We start with a table of 6 point defects in crystals that contain tin. Its columns show the maximum atomic spin moment and maximum gap near the Fermi level, each calculated with VASP at the mBJ level. These calculations start from crystal structures that had been relaxed with another method, namely r2SCAN.

```json
[
  {"crystal": "SnSiO4", "crystal structure": "Pc", "defect": "12.5% N", "max. spin moment of an atom (μB)": 0.607, "max. gap near the Fermi level (eV)": 4.75},
  {"crystal": "Si5SnN8", "crystal structure": "Pm", "defect": "4.17% O", "max. spin moment of an atom (μB)": 0.326, "max. gap near the Fermi level (eV)": 2.08},
  {"crystal": "SiGeSn2O8", "crystal structure": "Immm", "defect": "P-doped, cell of 24 atoms", "max. spin moment of an atom (μB)": 0.508, "max. gap near the Fermi level (eV)": 1.80},
  {"crystal": "Si3Ge2SnN8", "crystal structure": "C2", "defect": "In-doped, cell of 28 atoms", "max. spin moment of an atom (μB)": 0.501, "max. gap near the Fermi level (eV)": 1.71},
  {"crystal": "TiSnO3", "crystal structure": "P4mm", "defect": "Bi-doped, cell of 30 atoms", "max. spin moment of an atom (μB)": 0.268, "max. gap near the Fermi level (eV)": 1.29},
  {"crystal": "Sn3N4", "crystal structure": "Fd-3m", "defect": "In-doped, cell of 28 atoms", "max. spin moment of an atom (μB)": 0.133, "max. gap near the Fermi level (eV)": 1.19}
]
```

The largest maximum gap near the Fermi level in this table is that of SnSiO4 with 12.5% N, 4.75 eV, while the smallest is that of In-doped Sn3N4, 1.19 eV. Broadly speaking, where the maximum atomic spin moment is larger, the maximum gap near the Fermi level is larger as well. Compared with Si5SnN8 with 4.17% O, P-doped SiGeSn2O8 has the larger maximum atomic spin moment (0.508 μB against 0.326 μB), yet its maximum gap near the Fermi level of 1.80 eV is smaller than the 2.08 eV of Si5SnN8 with 4.17% O.